The following table covers 7 crystals of space group R-3m. The Fermi velocity and density of states near the Fermi level given there were calculated in Quantum ESPRESSO 7.5 with rev-vdW-DF2. The mean atomic mass follows from the formula alone and was not calculated.

```
crystal  mean atomic mass (u)  mean Fermi velocity (×10⁵ m/s)  DOS within 0.2 eV of the Fermi level (states/eV per atom)
GePb                   139.91                             9.7                                                      0.462
Ba2N                    96.22                             2.8                                                      0.656
PdBr2                   88.74                             2.3                                                      1.660
LaCl                    87.18                             1.0                                                      1.717
AlSb                    74.37                            10.5                                                      0.457
Sr2N                    63.08                             4.5                                                      0.336
Ca2N                    31.39                             4.5                                                      0.306
```

The highest Fermi velocity belongs to AlSb (10.5 ×10⁵ m/s), and the lowest Fermi velocity to LaCl (1.0 ×10⁵ m/s). Crystals with a higher Fermi velocity tend, on the whole, to have a lower density of states near the Fermi level. An exception can be seen in AlSb, whose Fermi velocity (10.5 ×10⁵ m/s) is higher than that of Ca2N (4.5 ×10⁵ m/s), while its density of states near the Fermi level (0.457 states/eV per atom) is higher than that of Ca2N (0.306 states/eV per atom).